Listed below are 9 crystals that contain germanium with their minimum optical phonon frequency and mean nearest-neighbour distance, as obtained from LDA calculations in VASP.

\begin{tabular}{lrr}
\hline
crystal & min. optical phonon at Γ (cm⁻¹) & mean nearest-neighbour distance (Å) \\
\hline
Si7Ge (P-43m) & 109.03 & 2.35 \\
SiGe2 (P3m1) & 61.27 & 2.40 \\
GeSnTe2 (Cm) & 39.73 & 2.89 \\
GeO2 (I4\_1/amd) & 203.04 & 1.87 \\
Si7GeC8 (P3m1) & 97.62 & 1.88 \\
CoNiSiGe (P4mm) & 161.94 & 2.33 \\
AlGeTe3 (P-31m) & 51.77 & 2.59 \\
SiGe (Ama2) & 65.43 & 2.37 \\
OsGe (P2\_13) & 95.20 & 2.43 \\
\hline
\end{tabular}

Of all entries, GeO2 has the highest minimum optical phonon frequency, at 203.04 cm⁻¹, and GeSnTe2 the lowest, at 39.73 cm⁻¹. Crystals with a higher minimum optical phonon frequency tend to have a smaller mean nearest-neighbour distance. One deviation is found for Si7Ge and Si7GeC8. The minimum optical phonon frequency is 109.03 cm⁻¹ for Si7Ge and 97.62 cm⁻¹ for Si7GeC8, while the mean nearest-neighbour distance is 2.35 Å and 1.88 Å, so the mean nearest-neighbour distance of Si7Ge is larger despite its higher minimum optical phonon frequency.